For 11 crystals with the Heusler structure, the following table gives the lattice parameter a, net spin moment per atom and density as calculated with r2SCAN in GPAW.

```
crystal   a (Å)  net moment per atom (μB)  density (g/cm³)
Hf2CoPd  6.5018                      0.15             12.6
MnPd2Sb  6.4555                      1.12              9.6
MnGaPt2  6.1978                      1.09             14.4
MnGaPd2  6.1712                      1.09              9.5
MnCo2Pb  6.0792                      1.38             11.2
NbCo2Pt  6.0666                      0.89             12.1
Al2CoPt  5.9549                      0.32              9.7
MnGaNi2  5.7774                      1.18              8.3
VAlCo2   5.7343                      0.50              6.9
CrCo2Ge  5.6956                      1.00              8.7
AlFeCo2  5.6718                      1.25              7.3
```

Knowing the density of a crystal here tells you little about its net spin moment per atom. The density of MnPd2Sb, 9.6 g/cm³, is very close to that of Al2CoPt, 9.7 g/cm³. Their net spin moment per atom is not: 1.12 μB for MnPd2Sb and 0.32 μB for Al2CoPt.